### Density and maximum zone-centre phonon frequency without LO shift of crystals that contain nitrogen

For 11 crystals that contain nitrogen, the density and maximum zone-centre phonon frequency without LO shift were calculated with PET-OMAD-S in UPET, and the results are collected below.

| crystal | density (g/cm³) | max. phonon at Γ, no LO shift (cm⁻¹) |
|---|---|---|
| K10BrN3 (P-6m2) | 1.711 | 269.2 |
| V2PNO (P2/m) | 3.789 | 776.0 |
| Zr2SiN4 (Pm) | 4.348 | 929.4 |
| Sc4AlInN6 (Cm) | 5.137 | 672.5 |
| Ga3SbPN (P3m1) | 5.360 | 543.0 |
| AlIn3SbN3 (Pmm2) | 6.239 | 572.8 |
| Ga2In3BN6 (P3m1) | 6.392 | 1112.3 |
| ZrNb2Si2N5 (R3m) | 6.805 | 671.8 |
| Zr2VCN2 (P3m1) | 6.967 | 629.9 |
| TiNb7N8 (Pmmm) | 8.104 | 615.5 |
| Hf3CN2 (P2/m) | 13.672 | 641.4 |

At 1112.3 cm⁻¹, the maximum zone-centre phonon frequency without LO shift of Ga2In3BN6 is the highest in the table. At the other end stands K10BrN3, whose maximum zone-centre phonon frequency without LO shift of 269.2 cm⁻¹ is the lowest. Sorting the crystals by density leaves their maximum zone-centre phonon frequency without LO shift without any recognisable pattern.